We calculated the mean nearest-neighbour distance and minimum direct gap of 11 sheets that contain selenium. The calculations used WC and were run in Quantum ESPRESSO.

```
crystal    mean nearest-neighbour distance (Å)  minimum direct gap (eV)
InSbTe2Se                                2.917                      0.6
Bi2Se3                                   2.886                      1.2
SbAsTe2Se                                2.873                      1.0
ScAsTeSe2                                2.711                      1.3
In2SeS                                   2.582                      1.8
WMoSe4                                   2.523                      1.5
MoSe2                                    2.519                      1.6
GeSe                                     2.507                      0.9
GaSe                                     2.446                      2.2
Ga2SeS                                   2.397                      2.4
Al2SeS                                   2.382                      2.6
```

Crystals with a larger minimum direct gap mostly have a smaller mean nearest-neighbour distance. ScAsTeSe2 and GeSe go against this. ScAsTeSe2 has a larger minimum direct gap (1.3 eV against 0.9 eV), yet its mean nearest-neighbour distance is larger (2.711 Å against 2.507 Å). The minimum direct gap is largest for Al2SeS (2.6 eV) and smallest for InSbTe2Se (0.6 eV).